## Band gap and formation energy of crystals that contain lithium

This table covers 9 crystals that contain lithium. For each, it gives the band gap and formation energy, calculated with PBEsol in VASP. The results do not establish that all these crystals can be prepared. A number of them are known only in theory.

```
crystal	structure	band gap (eV)	formation energy (eV/atom)
Li2CuPb	F-43m	0.00	-0.220
LiNbAlP3	Ama2	0.00	-0.332
Ca4Li5Al3	P2/m	0.00	-0.144
Li9Sb2As	Immm	0.76	-0.665
Li4H8I2BrClO4	Pm	4.00	-1.317
Li3PdPt6	Pm	0.00	-0.351
K3LiCr2O8	P-3m1	2.86	-2.071
Li2ZrMoO6	R3	2.62	-2.549
LiTaO3	Pnma	2.57	-2.689
```

The formation energy largely runs against the band gap. Crystals with a larger band gap mostly show a lower formation energy. An exception is Li4H8I2BrClO4. Its band gap of 4.00 eV is larger than the 2.57 eV of LiTaO3. Its formation energy of -1.317 eV/atom is higher than the -2.689 eV/atom of LiTaO3. For formation energy, Ca4Li5Al3 stands at the top with -0.144 eV/atom. LiTaO3 stands at the bottom with -2.689 eV/atom. The mean formation energy is -2.156 eV/atom among the 4 crystals that contain oxygen and -0.342 eV/atom among the remaining ones.